# Films with (11-20) faces: ionisation energy and minimum direct gap

This table holds calculated ionisation energy and minimum direct gap for 12 films with (11-20) faces. The method is LDA, and the program is GPAW 26.7.0. All structures were first relaxed with PBEsol. The calculations here then started from them.

| crystal | crystal structure | film | ionisation energy (eV) | minimum direct gap (eV) |
|---|---|---|---|---|
| In3SbP2(11-20) | P3m1 | 6.5 Å | 5.122 | 0.5 |
| Ga3AsP2(11-20) | P3m1 | 5.8 Å | 5.463 | 0.5 |
| In2PN(11-20) | R3m | 5.7 Å | 5.156 | 0.7 |
| GeSn(11-20) | P3m1 | 6.5 Å, H-capped | 4.645 | 1.0 |
| AlInSbAs(11-20) | P3m1 | 8.6 Å | 5.134 | 1.1 |
| GaInP2(11-20) | P3m1 | 6.0 Å | 5.722 | 1.3 |
| GaIn2P3(11-20) | P3m1 | 8.1 Å | 5.465 | 1.4 |
| HgCdSe2(11-20) | P3m1 | 4.3 Å | 5.792 | 1.8 |
| Ga2AsP(11-20) | P3m1 | 3.9 Å | 5.720 | 1.9 |
| MgZnO2(11-20) | P3m1 | 9.8 Å | 6.102 | 2.1 |
| Zn2SeS(11-20) | R3m | 3.9 Å | 6.141 | 2.5 |
| Mg2BrCl3(11-20) | P-6m2 | 8.6 Å | 6.734 | 2.7 |

The ionisation energy ranges from 4.645 eV for GeSn(11-20) up to 6.734 eV for Mg2BrCl3(11-20). Crystals with a higher ionisation energy mostly have a larger minimum direct gap too. Ga3AsP2(11-20) and GeSn(11-20) go against this. Ga3AsP2(11-20) has the higher ionisation energy, 5.463 eV to 4.645 eV, while its minimum direct gap of 0.5 eV is smaller than the 1.0 eV of GeSn(11-20). Ga3AsP2(11-20) (ionisation energy 5.463 eV) and GaIn2P3(11-20) (ionisation energy 5.465 eV) are nearly level in ionisation energy. In minimum direct gap they differ clearly, 0.5 eV against 1.4 eV.